Values of mean nearest-neighbour distance and density for 13 crystals of four elements follow. They were calculated with PBEsol in VASP 6.6.1. The mean atomic mass is not calculated but follows from the formula.

```
crystal,structure,mean atomic mass (u),mean nearest-neighbour distance (Å),density (g/cm³)
Sr2TlAsCl2,P-6m2,87.6,3.0936,4.68
CsNaGeBr6,F-43m,78.7,2.6851,3.70
NiCuPdSb,Pmmm,87.6,2.6565,10.27
Zr3TaSi3Ge,Pm,76.4,2.5751,7.50
InCdAsS,R3m,83.6,2.5607,5.22
InNi6CuAu4,Pmm2,109.9,2.4682,12.03
Nb3Pt4WSi4,Pm,112.9,2.4500,12.64
AlGaCu2Se4,I-4,67.5,2.3972,5.23
Fe6Si3Ge2Sn,P3m1,56.9,2.3795,6.98
YSc4AlN6,P2/m,31.6,2.2092,4.64
BaSrTa2O6,Fm-3m,68.3,2.1949,8.51
AlInAsN,R3m,57.7,2.1438,5.19
TiGe2SnO6,R3m,40.8,1.9552,5.28
```

Mean nearest-neighbour distance and mean atomic mass tend to rise together. Compared with Nb3Pt4WSi4, CsNaGeBr6 has the larger mean nearest-neighbour distance (2.6851 Å against 2.4500 Å), yet its mean atomic mass of 78.7 u is lower than the 112.9 u of Nb3Pt4WSi4. The largest mean nearest-neighbour distance belongs to Sr2TlAsCl2, at 3.0936 Å. The smallest mean nearest-neighbour distance belongs to TiGe2SnO6, at 1.9552 Å.

Calculations of this kind cannot tell whether each crystal can be made, and some of them exist only on paper.